For this exercise we calculated the surface energy, minimum direct gap and mean nearest-neighbour distance of 11 films with (100) faces with PBE, using the unnamed plane-wave code, and collected the results in the table.

| crystal | crystal structure | film | surface energy (J/m²) | minimum direct gap (eV) | mean nearest-neighbour distance (Å) |
|---|---|---|---|---|---|
| GaIn4Bi5(100) | I-4m2 | 4.8 Å | 0.22 | 0.527 | 2.88 |
| SnO2(100) | P4_2/nmc | 7.2 Å | 0.83 | 0.553 | 2.08 |
| Sc2GeTe3Se(100) | Imm2 | 14.5 Å | 0.10 | 0.713 | 2.73 |
| Nb2S5(100) | C2 | 15.6 Å | 0.12 | 0.775 | 2.29 |
| BeCdSn2P4(100) | I-4 | 5.7 Å | 0.59 | 0.992 | 2.31 |
| BiSbSe3(100) | Pnma | 11.6 Å | 0.04 | 1.079 | 2.72 |
| AlGaTeO6(100) | P-42_1m | 4.6 Å | 0.90 | 1.853 | 1.82 |
| Mg2SnO4(100) | Pbam | 10.4 Å | 1.49 | 1.890 | 2.02 |
| NaLuSeS(100) | I4_1md | 11.2 Å | 0.31 | 2.303 | 2.71 |
| Ta2O5(100) | Cmmm | 5.8 Å | 0.63 | 2.806 | 1.92 |
| Al2O3(100) | C2/m | 17.4 Å | 0.61 | 4.477 | 1.80 |

Of the crystals in the table, Al2O3(100) has the largest minimum direct gap, 4.477 eV, and GaIn4Bi5(100) has the smallest, 0.527 eV. Crystals with a larger mean nearest-neighbour distance mostly have a smaller minimum direct gap, although this is a tendency rather than a strict rule.

BiSbSe3(100) and SnO2(100) go against this. The mean nearest-neighbour distance is larger for BiSbSe3(100) (2.72 Å) than for SnO2(100) (2.08 Å), whereas the minimum direct gap of BiSbSe3(100), 1.079 eV, is larger than that of SnO2(100), 0.553 eV. If we take only the 5 crystals that contain oxygen, we find a mean minimum direct gap of 2.316 eV, compared with 1.065 eV for all others. AlGaTeO6(100) (1.82 Å) and Al2O3(100) (1.80 Å) are close in mean nearest-neighbour distance, yet they stand well apart in minimum direct gap, at 1.853 eV and 4.477 eV.